Computed values of volume per atom, maximum atomic spin moment and formation energy for crystals that contain chromium

Listed in the table are the volume per atom, maximum atomic spin moment and formation energy of 9 crystals that contain chromium, computed with PBE using the VASP code. Do not mistake the mean atomic mass for a computed property, because it comes straight from the formula of each crystal.

| crystal | volume per atom (Å³) | mean atomic mass (u) | max. spin moment of an atom (μB) | formation energy (eV/atom) |
|---|---|---|---|---|
| Mg8Cr2Ir15 (C2/m) | 16.48 | 127.3 | 3.3 | −0.224 |
| CaNbCrPbO6 (F-43m) | 12.40 | 48.8 | 2.6 | −2.302 |
| CrRe11B4 (Amm2) | 12.34 | 134.0 | 0.0 | −0.200 |
| V5CrRu10B4 (P4/m) | 12.21 | 68.0 | 1.2 | −0.313 |
| CrRe13B6 (P3m1) | 11.96 | 126.9 | 0.0 | −0.230 |
| Cr4NiP (P4/mcc) | 11.50 | 49.6 | 0.0 | −0.069 |
| HfTiCrN3 (Imm2) | 10.18 | 53.4 | 2.4 | −1.304 |
| VCrIrC2 (Pnnm) | 10.07 | 63.8 | 0.0 | 0.185 |
| ScCrB4 (Pmmm) | 8.74 | 23.4 | 1.3 | −0.620 |

The formation energy runs against the maximum atomic spin moment here. In most pairs of crystals, the one with the larger maximum atomic spin moment has the lower formation energy. Not every pair follows this pattern. Compare Mg8Cr2Ir15 and ScCrB4: Mg8Cr2Ir15 has the larger maximum atomic spin moment, 3.3 μB to 1.3 μB, and still its formation energy, −0.224 eV/atom, is higher than the −0.620 eV/atom of ScCrB4.